**Overview of maximum shift of a host atom, density of states near the Fermi level and defect formation energy in nitrogen interstitials**

The following 10 nitrogen interstitials were calculated with r2SCAN in VASP 6.6.1. The table gives their maximum shift of a host atom, density of states near the Fermi level and defect formation energy.

| crystal | crystal structure | defect | max. shift of a host atom (Å) | DOS within 0.4 eV of the Fermi level (states/eV per atom) | defect formation energy (eV) |
|---|---|---|---|---|---|
| Fe | bcc | N interstitial, cell of 33 atoms | 0.34 | 0.681 | -0.126 |
| Zr3N2 | R-3c | N interstitial, cell of 31 atoms | 0.12 | 0.387 | -3.467 |
| TiAl | WC type | N interstitial, cell of 37 atoms | 0.07 | 0.901 | -2.116 |
| Al4Ga2PN5 | P3m1 | N interstitial, cell of 37 atoms | 0.94 | 0.076 | -0.579 |
| KCu4Se3 | P4/mmm | N interstitial, cell of 33 atoms | 0.84 | 0.392 | 2.112 |
| ZrB2 | P6/mmm | N interstitial, cell of 25 atoms | 0.43 | 0.162 | 3.550 |
| Ir3W | P6_3/mmc | N interstitial, cell of 25 atoms | 0.15 | 0.573 | 3.273 |
| Hf | hcp | N interstitial, cell of 37 atoms | 0.03 | 0.737 | -4.463 |
| WMo2C3 | P-6m2 | N interstitial, cell of 25 atoms | 0.57 | 0.172 | 3.841 |
| TaNbN | P31m | N interstitial, cell of 28 atoms | 0.13 | 0.418 | -1.409 |

Crystals with a higher density of states near the Fermi level tend to have a smaller maximum shift of a host atom, though not without exception. One exception is the N interstitial in Fe compared with the N interstitial in Zr3N2. Its density of states near the Fermi level of 0.681 states/eV per atom exceeds the 0.387 states/eV per atom of the N interstitial in Zr3N2, while its maximum shift of a host atom of 0.34 Å is larger than the 0.12 Å of the N interstitial in Zr3N2. The comparison of the N interstitial in KCu4Se3 with the N interstitial in ZrB2 gives another exception. Although the N interstitial in KCu4Se3 has a higher density of states near the Fermi level (0.392 states/eV per atom versus 0.162 states/eV per atom), its maximum shift of a host atom is larger: 0.84 Å against 0.43 Å for the N interstitial in ZrB2. For the N interstitial in Zr3N2 and the N interstitial in KCu4Se3, the density of states near the Fermi level hardly differs (0.387 states/eV per atom against 0.392 states/eV per atom), whereas the maximum shift of a host atom differs markedly (0.12 Å against 0.84 Å). The density of states near the Fermi level ranges from 0.076 states/eV per atom for the N interstitial in Al4Ga2PN5 to 0.901 states/eV per atom for the N interstitial in TiAl. For the energies below, the defects are neutral and the pure elements serve as the source and sink of atoms.